For this part of the work we calculated the shear modulus, effective electron mass, mean nearest-neighbour distance and band gap of 9 crystals of space group Pmm2, using LDA as implemented in VASP, and the results are collected in the table below.

| crystal | shear modulus (GPa) | electron mass (mₑ) | mean nearest-neighbour distance (Å) | band gap (eV) |
|---|---|---|---|---|
| MgZn2CdO4 | 34 | 0.17 | 1.97 | 0.77 |
| BaSrZrTiO6 | 90 | 0.58 | 2.10 | 2.40 |
| BaSrHfTiO6 | 101 | 0.60 | 2.10 | 2.45 |
| BaZr2PbO6 | 76 | 0.66 | 2.17 | 3.33 |
| YSc2InN4 | 131 | 0.25 | 2.24 | 0.61 |
| Al4AsP3 | 45 | 0.30 | 2.37 | 1.19 |
| Al6Sb2As3P | 37 | 0.38 | 2.48 | 0.76 |
| Cd4Te2SeS | 16 | 0.05 | 2.61 | 0.36 |
| Cd4Te3S | 16 | 0.05 | 2.65 | 0.41 |

The mean shear modulus of the 3 crystals that contain cadmium is 22 GPa. The crystals that remain have a mean shear modulus of 80 GPa. In most cases, the crystals whose effective electron mass is larger are also those whose shear modulus is higher. This tendency does not hold everywhere. BaZr2PbO6 has a larger effective electron mass than YSc2InN4 (0.66 mₑ against 0.25 mₑ), yet its shear modulus of 76 GPa is lower than the 131 GPa of YSc2InN4.